**Mean nearest-neighbour distance, Poisson's ratio, bulk modulus and shear modulus for a set of crystals that contain phosphorus**

The table below lists the mean nearest-neighbour distance, Poisson's ratio, bulk modulus and shear modulus of 12 crystals that contain phosphorus, all calculated with PBE+D3 in SIESTA 5.4.2.

| crystal | mean nearest-neighbour distance (Å) | Poisson's ratio | bulk modulus (GPa) | shear modulus (GPa) |
|---|---|---|---|---|
| Ga4AsP3 (P-43m) | 2.401 | 0.24 | 78.03 | 49.5 |
| Ga2AsP (P-4m2) | 2.418 | 0.24 | 70.40 | 44.3 |
| Ga3SbP2 (I-4m2) | 2.454 | 0.24 | 64.06 | 39.6 |
| Ga4As3P (P-43m) | 2.436 | 0.25 | 72.98 | 44.7 |
| B2PN (Cm) | 1.622 | 0.25 | 186.46 | 109.8 |
| AlGaSbP (P3m1) | 2.470 | 0.26 | 62.83 | 36.3 |
| Al3As2P (Imm2) | 2.414 | 0.26 | 75.44 | 42.7 |
| GaInP2 (P-4m2) | 2.449 | 0.27 | 69.05 | 38.5 |
| InP (zinc blende) | 2.573 | 0.28 | 60.40 | 30.4 |
| B2PN (Amm2) | 1.574 | 0.29 | 157.59 | 77.7 |
| Li4PH (I4_1/a) | 1.932 | 0.30 | 33.85 | 15.6 |
| K4ZnAsP (R3m) | 2.861 | 0.31 | 17.70 | 7.7 |

The shear modulus ranges from 7.7 GPa for K4ZnAsP up to 109.8 GPa for B2PN (Cm). As a general trend, a crystal with a higher shear modulus tends to have a higher bulk modulus too. One case running against this is Ga2AsP, whose shear modulus (44.3 GPa) exceeds that of Al3As2P (42.7 GPa) while its bulk modulus (70.40 GPa) is lower than that of Al3As2P (75.44 GPa).